## Maximum atomic spin moment and gap between filled and empty levels of iron-doped crystals that contain oxygen

For 9 iron-doped crystals that contain oxygen, we calculated the maximum atomic spin moment and gap between filled and empty levels using HSE06 as implemented in VASP, and the results are collected here. The geometries used here come from earlier relaxations with PBEsol.

<table>
<tr><th>crystal</th><th>crystal structure</th><th>defect</th><th>max. spin moment of an atom (μB)</th><th>gap between filled and empty levels (eV)</th></tr>
<tr><td>MgZn3O4</td><td>P3m1</td><td>Fe-doped, cell of 32 atoms</td><td>3.59</td><td>0.0</td></tr>
<tr><td>Mn3O4</td><td>I4_1/amd</td><td>Fe-doped, cell of 28 atoms</td><td>4.42</td><td>0.8</td></tr>
<tr><td>NiWO4</td><td>P2/c</td><td>Fe-doped, cell of 24 atoms</td><td>3.63</td><td>1.2</td></tr>
<tr><td>MgO</td><td>wurtzite</td><td>Fe-doped, cell of 36 atoms</td><td>3.60</td><td>1.5</td></tr>
<tr><td>Ta2NiO6</td><td>P4_2/mnm</td><td>Fe-doped, cell of 36 atoms</td><td>3.68</td><td>1.9</td></tr>
<tr><td>SiGeO4</td><td>C222_1</td><td>Fe-doped, cell of 24 atoms</td><td>3.37</td><td>2.5</td></tr>
<tr><td>BaTiO3</td><td>R3m</td><td>Fe-doped, cell of 35 atoms</td><td>2.02</td><td>2.7</td></tr>
<tr><td>NiO</td><td>R-3m</td><td>Fe-doped, cell of 28 atoms</td><td>3.58</td><td>2.8</td></tr>
<tr><td>MnO</td><td>R-3m</td><td>Fe-doped, −3.6% biaxial strain in the (0001) plane, cell of 28 atoms</td><td>4.50</td><td>2.8</td></tr>
</table>

Across these crystals, the maximum atomic spin moment gives little guide to the gap between filled and empty levels. For Fe-doped MgZn3O4 and Fe-doped NiWO4, the maximum atomic spin moment is almost the same (3.59 μB and 3.63 μB), while the gap between filled and empty levels differs markedly (0.0 eV and 1.2 eV).